## Calculated formation energy, density and mean nearest-neighbour distance of crystals that contain lanthanum

Here are the formation energy, density and mean nearest-neighbour distance I calculated for 12 crystals that contain lanthanum, using PW91 as implemented in SIESTA 5.4.2.

| crystal | structure | formation energy (eV/atom) | density (g/cm³) | mean nearest-neighbour distance (Å) |
|---|---|---|---|---|
| LaScO3 | R-3c | −3.6249 | 5.69 | 2.16 |
| La4Hf3TiO14 | R-3m | −3.5903 | 7.28 | 2.13 |
| La2Ti2O7 | Fd-3m | −3.3981 | 5.57 | 2.08 |
| Ba2LaTaO6 | R-3 | −3.3389 | 6.98 | 2.20 |
| LaTaPb2O6 | R-3 | −2.4885 | 8.68 | 2.18 |
| RbLaCuO3 | Imm2 | −1.9032 | 5.82 | 2.14 |
| LaZnPt2 | P4/mmm | −0.6989 | 12.55 | 2.84 |
| La2MnGa6 | Fm-3m | −0.5513 | 6.71 | 2.71 |
| LaZrCoAu | Amm2 | −0.2858 | 9.38 | 2.68 |
| LaHfCoAu | Amm2 | −0.2686 | 11.21 | 2.64 |
| LiLa3Ag4 | Im-3m | −0.1349 | 6.98 | 3.21 |
| LaNbCoAu | Amm2 | 0.0021 | 9.54 | 2.67 |

The formation energy and the mean nearest-neighbour distance broadly go together here, so that a higher formation energy usually comes with a larger mean nearest-neighbour distance. Not every pair fits, though. LaHfCoAu has a formation energy of −0.2686 eV/atom and LaZnPt2 one of −0.6989 eV/atom, so LaHfCoAu is the one with the higher formation energy, and still its mean nearest-neighbour distance of 2.64 Å is smaller than the 2.84 Å of LaZnPt2. No crystal in the table has a mean nearest-neighbour distance above that of LiLa3Ag4, which is 3.21 Å, or below that of La2Ti2O7, which is 2.08 Å.

As is usual for PW91, the volumes are likely slightly too large and the densities therefore slightly too low.